**Calculated band gap, effective hole mass and effective electron mass for crystals that contain germanium**

The table lists the band gap, effective hole mass and effective electron mass of 6 crystals that contain germanium, calculated with PBEsol+D3 in GPAW 26.7.0. The crystal structures had been relaxed beforehand with PBE. The column for mean atomic mass is derived from the formula and does not depend on the calculations.

| crystal | structure | mean atomic mass (u) | band gap (eV) | hole mass (mₑ) | electron mass (mₑ) |
|---|---|---|---|---|---|
| Mg2SiGeN4 | Pc | 25.67 | 3.162 | 1.5 | 0.29 |
| Mg3ZnSi2Ge2N8 | P1 | 28.24 | 2.892 | 1.3 | 0.27 |
| Zn2SiGeN4 | Pc | 35.94 | 2.424 | 0.7 | 0.24 |
| Si3Ge3N8 | Imm2 | 29.59 | 1.999 | 0.8 | 0.37 |
| SiGeSn2O8 | Pm | 38.84 | 0.921 | 1.6 | 0.20 |
| Ge3SnO8 | Cmmm | 38.72 | 0.767 | 1.4 | 0.18 |

With 3.162 eV, Mg2SiGeN4 shows the largest band gap of the crystals listed, whereas Ge3SnO8 shows the smallest band gap, 0.767 eV. Across the table, mean atomic mass and band gap tend to run in opposite directions: crystals with a higher mean atomic mass mostly have a smaller band gap. Comparing Zn2SiGeN4 with Si3Ge3N8 gives a counterexample. The mean atomic mass of Zn2SiGeN4 (35.94 u) exceeds that of Si3Ge3N8 (29.59 u), while the band gap of Zn2SiGeN4 (2.424 eV) is larger than that of Si3Ge3N8 (1.999 eV).

These calculations do not settle whether all the crystals considered can be made, and several exist only on paper.